# Crystals of three elements: net spin moment per atom, volume per atom and formation energy

The table below lists the net spin moment per atom, volume per atom and formation energy of 7 crystals of three elements, calculated with PBEsol in GPAW.

| crystal | structure | net moment per atom (μB) | volume per atom (Å³) | formation energy (eV/atom) |
|---|---|---|---|---|
| MnFe3Co2 | P-3m1 | 2.070 | 11.049 | 0.055 |
| Mn3ZnTe4 | P-43m | 1.852 | 29.721 | 0.032 |
| FeCoPt | I4mm | 1.571 | 12.522 | -0.046 |
| Co5AuSn6 | P-3m1 | 0.210 | 17.392 | -0.112 |
| CrCuSe2 | R3m | 0.750 | 18.435 | -0.329 |
| CoCuF8 | C2 | 0.200 | 11.676 | -1.243 |
| K3FeF6 | Fm-3m | 0.500 | 16.959 | -2.554 |

The highest formation energy in the table belongs to MnFe3Co2, at 0.055 eV/atom. The lowest belongs to K3FeF6, at -2.554 eV/atom. On the whole, the formation energy is higher where the net spin moment per atom is larger, though the tendency is not strict. The tendency does not hold for CrCuSe2 and Co5AuSn6. Although the net spin moment per atom of CrCuSe2 is larger (0.750 μB, compared with 0.210 μB), its formation energy of -0.329 eV/atom is lower than the -0.112 eV/atom of Co5AuSn6.